# Computed densities of states near the Fermi level for crystals that contain hafnium

Using PBEsol in Quantum ESPRESSO, we calculated the densities of states near the Fermi level of 10 crystals that contain hafnium, and the results are listed below. Unlike the other columns, the mean atomic mass comes straight from the formula rather than from the calculations.

| crystal | structure | DOS within 0.2 eV of the Fermi level (states/eV per atom) | mean atomic mass (u) |
|---|---|---|---|
| HfTaNb2N4 | P-6m2 | 0.18 | 75 |
| Sc2Hf3BC4 | R3m | 0.43 | 68 |
| Hf4CN2 | I-4m2 | 0.56 | 108 |
| HfSi3N4 | P4/mmm | 0.36 | 40 |
| ZrHfSe4 | R-3m | 0.35 | 98 |
| HfTiRu2N2 | Pm | 0.52 | 76 |
| Hf3VAlSi3 | Pm | 0.33 | 87 |
| Hf2TiC3 | P-3m1 | 0.15 | 73 |
| HfTiSe4 | Cmmm | 0.15 | 90 |
| ZrHfTi2Si4 | Pmmm | 0.54 | 60 |

No clear pattern connects density of states near the Fermi level with mean atomic mass across the table.